Using r2SCAN as implemented in VASP 6.6.1, the mean nearest-neighbour distance, formation energy and density were computed for 8 crystals that contain indium. The table summarizes these values.

```
crystal	mean nearest-neighbour distance (Å)	formation energy (eV/atom)	density (g/cm³)
Sc3Al3Ga2In3BN12 (P3)	1.91	-0.9777	4.94
Sc4AlGaIn2N8 (Fmm2)	2.18	-1.2103	5.73
In5As2P3 (R3m)	2.58	-0.3731	5.06
TiInP2 (P4/mmm)	2.60	-0.4529	5.05
In4As3P (Pmm2)	2.60	-0.3852	5.35
AlInPt (half-Heusler)	2.68	-0.6997	9.49
In2HgTe4 (Ama2)	2.80	-0.3928	6.13
AlGa2InSb4 (P222_1)	2.84	0.0622	6.50
```

Among the crystals in the table, AlGa2InSb4 has the largest mean nearest-neighbour distance, at 2.84 Å, and Sc3Al3Ga2In3BN12 the smallest, at 1.91 Å. In general, the mean nearest-neighbour distance is larger where the density is higher, with some exceptions. The comparison of Sc4AlGaIn2N8 with TiInP2 runs against this pattern. Although Sc4AlGaIn2N8 has a higher density (5.73 g/cm³ versus 5.05 g/cm³), its mean nearest-neighbour distance of 2.18 Å is smaller than that of TiInP2 (2.60 Å).